Crystals of three elements and their densities of states near the Fermi level

Below are 9 crystals of three elements. We calculated their densities of states near the Fermi level with LDA (VWN)+SOC, using FLEUR. The structures used here come from an earlier relaxation with r2SCAN, which is another method. The mean atomic mass is not a calculated result. It follows from the formula.

| crystal | DOS within 0.2 eV of the Fermi level (states/eV per atom) | mean atomic mass (u) |
|---|---|---|
| CuRuMo2 (Cmmm) | 0.7 | 89 |
| Y3Mg2In (P-3m1) | 1.0 | 72 |
| Nb2CuRu (Cmmm) | 0.9 | 88 |
| Y3Mg2Zn (P-3m1) | 1.2 | 63 |
| Y3Mg2Al (P-3m1) | 1.0 | 57 |
| V2RuMo (Heusler) | 0.6 | 75 |
| Ti2CuRu (P4/mmm) | 1.0 | 65 |
| Y3Mg2Sn (P-3m1) | 0.8 | 72 |
| Ta2CuRu (Cmmm) | 0.7 | 132 |

The density of states near the Fermi level spans from 0.6 states/eV per atom for V2RuMo to 1.2 states/eV per atom for Y3Mg2Zn. Crystals with a higher density of states near the Fermi level tend to have a lower mean atomic mass.

The trend is not strict. For CuRuMo2 the density of states near the Fermi level is 0.7 states/eV per atom, for V2RuMo it is 0.6 states/eV per atom. So CuRuMo2 has the higher density of states near the Fermi level. But the mean atomic mass of CuRuMo2 (89 u) is higher than that of V2RuMo (75 u). Take the 4 crystals that contain yttrium. On average, their density of states near the Fermi level is 1.0 states/eV per atom. The other crystals average 0.8 states/eV per atom.